I ran r2SCAN calculations in VASP for 19 crystals of three elements, and the table collects their minimum direct gap, formation energy and volume per atom. Mean atomic masses are not from the calculations but from the formulas.

| crystal | minimum direct gap (eV) | formation energy (eV/atom) | mean atomic mass (u) | volume per atom (Å³) |
|---|---|---|---|---|
| ZnSiN2 (R-3m) | 3.425 | -0.5127 | 30.4 | 8.563 |
| ZnGeO3 (R3c) | 2.380 | -1.7305 | 37.2 | 9.528 |
| Li6WO6 (R-3) | 3.708 | -2.2559 | 24.7 | 9.759 |
| Zn2GeO4 (Cmmm) | 1.837 | -1.6766 | 38.2 | 10.430 |
| GeSnO4 (Pnc2) | 2.167 | -1.8181 | 42.6 | 10.539 |
| Y2Sc3N5 (Immm) | 0.864 | -2.0727 | 38.3 | 12.800 |
| ZnCdO2 (Cmmm) | 0.438 | -1.3780 | 52.4 | 14.686 |
| PbZrO3 (R3m) | 3.552 | -2.7644 | 69.3 | 14.745 |
| KClF4 (I4/mcm) | 4.047 | -1.5650 | 25.1 | 16.460 |
| Ga4P3F3 (Cm) | 2.488 | -1.3657 | 42.9 | 17.017 |
| K2MoO4 (spinel) | 5.025 | -2.2777 | 34.0 | 17.485 |
| GaInS2 (I222) | 0.350 | -0.5542 | 62.2 | 23.464 |
| LiTeH (Pmc2_1) | 2.514 | -0.4971 | 45.2 | 23.528 |
| Na2GeS3 (Cmc2_1) | 3.047 | -0.9901 | 35.8 | 24.820 |
| GaSnBr5 (Immm) | 1.425 | -0.8190 | 84.0 | 33.372 |
| K4ZnAs2 (C222_1) | 1.319 | -0.5791 | 53.1 | 33.456 |
| MgCdTe2 (I-42d) | 2.096 | -0.8092 | 98.0 | 34.491 |
| Lu2SnTe (I-42d) | 0.601 | -0.5700 | 149.1 | 39.620 |
| KBaI3 (R-3) | 4.741 | -2.0436 | 111.4 | 52.868 |

Volume per atom ranges from 8.563 Å³ for ZnSiN2 up to 52.868 Å³ for KBaI3. Crystals with a higher mean atomic mass mostly have a larger volume per atom as well, though not in every case. ZnCdO2 does not fit the trend. Compared with Na2GeS3, its mean atomic mass is higher (52.4 u against 35.8 u), while its volume per atom is smaller (14.686 Å³ against 24.820 Å³).